The table lists the change in volume per atom, substitution energy and distance to the site's neighbours of 9 germanium-doped crystals, which we calculate with PET-OMat-S in UPET 0.3.1.

```
crystal   crystal structure                      defect  change in volume (%)  substitution energy (eV)  mean distance to neighbours (Å)
BeSiN2               Pna2_1  Ge-doped, cell of 32 atoms                  1.25                       2.5                            1.856
AlGaO3                   Cm  Ge-doped, cell of 30 atoms                  0.51                       4.7                            1.967
BP              zinc blende  Ge-doped, cell of 54 atoms                  0.74                       2.0                            2.042
TlS                  I4/mcm  Ge-doped, cell of 32 atoms                  0.34                      −0.9                            2.263
Al3AsPN                Imm2  Ge-doped, cell of 30 atoms                  0.06                       1.1                            2.369
CdSiAs2               I-42d  Ge-doped, cell of 32 atoms                  0.12                       0.8                            2.495
AlGa2As3               Imm2  Ge-doped, cell of 30 atoms                  0.46                       1.0                            2.503
Ta2AsP                 Imm2  Ge-doped, cell of 36 atoms                  0.69                       1.7                            2.618
MgSe               wurtzite  Ge-doped, cell of 48 atoms                  0.69                       4.5                            2.684
```

Sorting by distance to the site's neighbours leaves the change in volume per atom without a clear pattern. The mean distance to the site's neighbours comes to 2.496 Å for the 4 crystals that contain arsenic and to 2.162 Å for the others. The distance to the site's neighbours is largest for Ge-doped MgSe, at 2.684 Å, and smallest for Ge-doped BeSiN2, at 1.856 Å. The defects are neutral, and their energies refer to atoms exchanged with the pure elements.